## Data for single layers that contain selenium: calculated band gap, electron affinity and ionisation energy

Listed here are 9 single layers that contain selenium with their band gap, electron affinity and ionisation energy. These are calculated values, obtained with PBEsol in SIESTA, not measurements.

| crystal | band gap (eV) | electron affinity (eV) | ionisation energy (eV) |
|---|---|---|---|
| HfSn2Se6 | 0.2 | 5.7 | 5.988 |
| CdSe | 0.5 | 4.7 | 5.268 |
| HfSe2 | 0.6 | 5.1 | 5.607 |
| BiSb3Te2Se2S2 | 0.7 | 4.6 | 5.227 |
| GeBiSbTe3Se | 0.8 | 4.3 | 5.128 |
| SnSe | 0.8 | 3.6 | 4.384 |
| Ge2TeSe | 0.9 | 3.4 | 4.299 |
| PbSe | 1.3 | 3.3 | 4.560 |
| Al4Te2SeS | 1.7 | 3.7 | 5.453 |

Among these crystals the band gap is largest for Al4Te2SeS and smallest for HfSn2Se6, with values of 1.7 eV and 0.2 eV. As a rule, crystals with a larger electron affinity have a smaller band gap, though the tendency is not strict. Al4Te2SeS and Ge2TeSe show an exception. The electron affinity is larger for Al4Te2SeS (3.7 eV, against 3.4 eV for Ge2TeSe), yet the band gap of Al4Te2SeS is larger: 1.7 eV against 0.9 eV.